The mean nearest-neighbour distance, formation energy and density of 18 crystals that contain barium are tabulated below. I obtained them from calculations with PBEsol, carried out in VASP. Mean atomic masses are taken from the formulas, not from the calculations.

```
crystal               mean atomic mass (u)  mean nearest-neighbour distance (Å)  formation energy (eV/atom)  density (g/cm³)
BaBC7 (Amm2)                         25.80                                1.618                       -0.15              3.3
BaWP2O8 (C2/m)                       42.59                                1.681                       -2.38              4.9
BaCaSb4O12 (P-31m)                   47.58                                2.066                       -2.00              5.4
BaCaSi4 (C222_1)                     48.29                                2.640                       -0.38              3.5
Ba2SrSeO6 (Fm-3m)                    53.72                                2.101                       -2.25              6.1
BaSrLaRuO6 (R3)                      56.09                                2.128                       -2.46              6.2
Ba2ZrRuO6 (P4/mmm)                   56.29                                2.189                       -2.61              6.8
Ba2Zr4SnPbO12 (Amm2)                 57.87                                2.155                       -2.99              6.7
BaHfAl6Ni4 (P6/mmm)                  59.37                                2.565                       -0.36              6.2
Ba2HfTiO6 (Pmm2)                     59.70                                2.137                       -3.35              7.3
BaSrSnPbO6 (F-43m)                   64.69                                2.237                       -2.01              7.3
BaZrS3 (P6_3/mmc)                    64.95                                2.708                       -1.81              4.4
BaEuAl6Ru4 (P6/mmm)                  71.29                                2.665                       -0.34              6.5
Ba2Si3Ge (C222_1)                    71.92                                2.684                       -0.42              4.7
Ba3LiN (P6_3/mmc)                    86.59                                2.947                       -0.35              3.8
Ba5SeS4 (C2/m)                       89.39                                3.165                       -2.13              4.6
Ba2Sr2BiSb (Imm2)                   130.11                                3.463                       -0.82              5.4
BaPb2 (CdI2 type)                   183.91                                3.215                       -0.51              8.4
```

In general, a larger mean nearest-neighbour distance goes with a higher mean atomic mass in this set, with some exceptions. An example against the trend: BaCaSi4 has a larger mean nearest-neighbour distance than Ba2HfTiO6, 2.640 Å compared with 2.137 Å, and still a lower mean atomic mass, 48.29 u compared with 59.70 u. The mean nearest-neighbour distance of Ba5SeS4, 3.165 Å, is close to that of BaPb2, 3.215 Å. Their mean atomic masses are not close: 89.39 u for Ba5SeS4 and 183.91 u for BaPb2.